Each row of the table is one of 12 point defects in crystals that contain aluminium. The maximum gap near the Fermi level and defect formation energy are given for each. The calculations used PBEsol and were run in VASP.

| crystal | crystal structure | defect | max. gap near the Fermi level (eV) | defect formation energy (eV) |
|---|---|---|---|---|
| Al2CS | R3m | S-on-C antisite, cell of 28 atoms | 1.0 | -1.0 |
| AlInAs2 | Pmn2_1 | Al-on-In antisite, cell of 32 atoms | 0.7 | -0.5 |
| GaAlN2 | P-4m2 | Li interstitial, cell of 33 atoms | 2.8 | 2.1 |
| Al2InSb3 | Imm2 | In vacancy, cell of 29 atoms | 0.7 | 2.4 |
| GaAlP2 | P3m1 | P-on-Ga antisite, cell of 36 atoms | 0.5 | 2.5 |
| Al2Ga3In2As7 | Cm | As vacancy (next to 2 Ga and 2 In), cell of 27 atoms | 0.3 | 2.5 |
| AlGaIn2N4 | I-4 | In-on-Al antisite, +1.5% biaxial strain in the (001) plane, cell of 32 atoms | 0.6 | 3.3 |
| Al3In2As5 | Imm2 | In vacancy, cell of 29 atoms | 0.5 | 3.4 |
| Al2In3As2P3 | Cm | In vacancy (site 1 of 3), cell of 29 atoms | 0.8 | 3.7 |
| AlGa2AsP2 | Cm | Ga vacancy (next to 2 As and 2 P), cell of 35 atoms | 1.2 | 3.9 |
| AlInP2 | P-4m2 | Ar interstitial, cell of 33 atoms | 1.5 | 4.5 |
| Al2CuO4 | Imma | Cu-on-Al antisite (6-fold site), cell of 28 atoms | 1.9 | 6.8 |

Now compare defect formation energy and maximum gap near the Fermi level. In this table there is no clear relation between them. In this set, the Li interstitial in GaAlN2 has the largest maximum gap near the Fermi level: 2.8 eV. The As vacancy in Al2Ga3In2As7 lies at the other end, with 0.3 eV. Split the table in two. The 7 crystals that contain indium have a mean maximum gap near the Fermi level of 0.7 eV. The others have a mean of 1.5 eV. Each defect is neutral. The energy counts atoms as taken from or given to the pure elements.